Here are the volume per atom and band gap on the k-point mesh I calculated for 13 crystals of space group Ima2, using PBE+U as implemented in VASP. Zero stands for any gap under 0.1 eV.

```
crystal    volume per atom (Å³)  gap on the k-point mesh (eV)
MgV2CdO7                  11.47                          1.69
Li2MgMnF7                 12.31                          1.79
MnAlHg2O5                 12.73                          0.00
Sr2MnCoO5                 13.76                          0.00
Na2VFeF7                  13.77                          1.94
Sr2CrGaO5                 13.79                          2.10
Sr2MnGaO5                 13.94                          0.00
Sr2VCrO5                  14.16                          0.37
Eu2V2O5                   14.18                          0.83
Na2ScMnF7                 14.72                          3.60
Sr2ScCrO5                 14.92                          0.86
Sr2VInO5                  15.46                          0.79
CaCrAg2F7                 15.89                          1.93
```

A similar volume per atom does not guarantee a similar band gap on the k-point mesh: Sr2MnCoO5 and Na2VFeF7 have volumes per atom of 13.76 Å³ and 13.77 Å³ but band gaps on the k-point mesh of 0.00 eV and 1.94 eV. In this set of crystals, knowing the volume per atom tells you little about the band gap on the k-point mesh. The mean band gap on the k-point mesh is 2.31 eV for the 4 crystals that contain fluorine and 0.74 eV for all the others.